## Crystals of space group P-4: lattice parameter a and band gap

The lattice parameter a and band gap in this table come from PBEsol calculations in Quantum ESPRESSO and cover 11 crystals of space group P-4. The mean atomic mass column comes from the chemical formula alone.

```
crystal	a (Å)	band gap (eV)	mean atomic mass (u)
ScGaP2O8	5.1416	5.04	25.4
ScGaAs2O8	5.2895	3.94	32.7
ScGaN2O8	4.6832	3.85	22.6
La2Y2ScAl3O12	5.3457	3.51	38.7
La2Y2Sc3AlO12	5.5084	3.26	40.5
Y2CuAgCl8	6.2534	2.92	52.7
Al2CuAgCl8	5.5826	2.42	42.4
Sc2CuAgCl8	5.5719	2.18	45.4
ZrSnSe2S2	5.7212	0.97	72.0
ZnGeAsP	5.5356	0.78	61.0
V2WMoO10	6.5796	0.00	38.7
```

I see a general tendency for a larger band gap to go with a smaller lattice parameter a. One case against the trend: for Y2CuAgCl8 the band gap is 2.92 eV and the lattice parameter a is 6.2534 Å, for ZnGeAsP the band gap is 0.78 eV and the lattice parameter a is 5.5356 Å. The larger band gap here comes with the larger lattice parameter a. Averaged over the 3 crystals that contain gallium, the band gap is 4.28 eV, against 2.00 eV for the rest.